Below, the table shows the density, volume per atom, formation energy and longitudinal speed of sound of 8 crystals that contain iridium, as we calculate them with MACE-MPA-0 in MACE.

| crystal | density (g/cm³) | volume per atom (Å³) | formation energy (eV/atom) | longitudinal speed of sound (km/s) |
|---|---|---|---|---|
| Cu3Ir (P6_3/mmc) | 12.577 | 12.64 | 0.145 | 4.311 |
| CoNi2IrGe4 (Pm) | 9.622 | 14.22 | -0.294 | 4.763 |
| Ga12Co3Ir (Amm2) | 7.701 | 16.25 | -0.298 | 4.702 |
| NiIrGe2 (Pmc2_1) | 11.126 | 14.78 | -0.314 | 4.559 |
| CoNi2IrSi8 (R-3m) | 5.928 | 13.85 | -0.427 | 6.353 |
| Al4CoPtIr2 (Cmmm) | 11.546 | 13.42 | -0.847 | 5.283 |
| Al6RhIr5 (P4/mmm) | 12.464 | 13.61 | -0.981 | 5.657 |
| IrRu3O8 (C2/m) | 7.845 | 11.00 | -1.119 | 6.619 |

As a rule, the table shows a lower longitudinal speed of sound for crystals whose formation energy is higher. CoNi2IrGe4 does not follow this trend. Its formation energy is higher than that of NiIrGe2 (-0.294 eV/atom against -0.314 eV/atom), but its longitudinal speed of sound is higher (4.763 km/s against 4.559 km/s).